### Density of states near the Fermi level, distance to the site's neighbours and change in volume per atom of point defects in crystals that contain gold

This table gives density of states near the Fermi level, distance to the site's neighbours and change in volume per atom for 6 point defects in crystals that contain gold. The values are not measured. They were calculated with HSEsol, using the unnamed plane-wave code.

```
crystal      crystal structure                      defect  DOS within 0.4 eV of the Fermi level (states/eV per atom)  mean distance to neighbours (Å)  change in volume (%)
Cu2AuPd6Sn3               Pmmm                      25% Ga                                                       0.32                             2.80                  1.35
Au                         fcc  Zr-doped, cell of 27 atoms                                                       0.31                             2.88                  0.86
Ag3Au                   I4/mmm  Hg-doped, cell of 32 atoms                                                       0.23                             2.91                  0.63
In3Au4Sn3                 P3m1  Ag-doped, cell of 30 atoms                                                       0.31                             2.83                  0.14
Ba3Zn2Au2P4              P-3m1  Al-doped, cell of 44 atoms                                                       0.17                             2.47                  0.13
AuSn                 NiAs type                    6.25% Si                                                       0.26                             2.65                 −1.42
```

The density of states near the Fermi level is highest for Cu2AuPd6Sn3 with 25% Ga, at 0.32 states/eV per atom, and lowest for Al-doped Ba3Zn2Au2P4, at 0.17 states/eV per atom. The density of states near the Fermi level and the change in volume per atom tend to rise together: a higher density of states near the Fermi level usually goes with a larger change in volume per atom. Compare Ag-doped In3Au4Sn3 and Hg-doped Ag3Au. Ag-doped In3Au4Sn3 has the higher density of states near the Fermi level, 0.31 states/eV per atom against 0.23 states/eV per atom. Its change in volume per atom, however, is smaller: 0.14 % against 0.63 %. If we take the 3 crystals that contain tin, their average density of states near the Fermi level is 0.30 states/eV per atom. The remaining crystals average 0.24 states/eV per atom.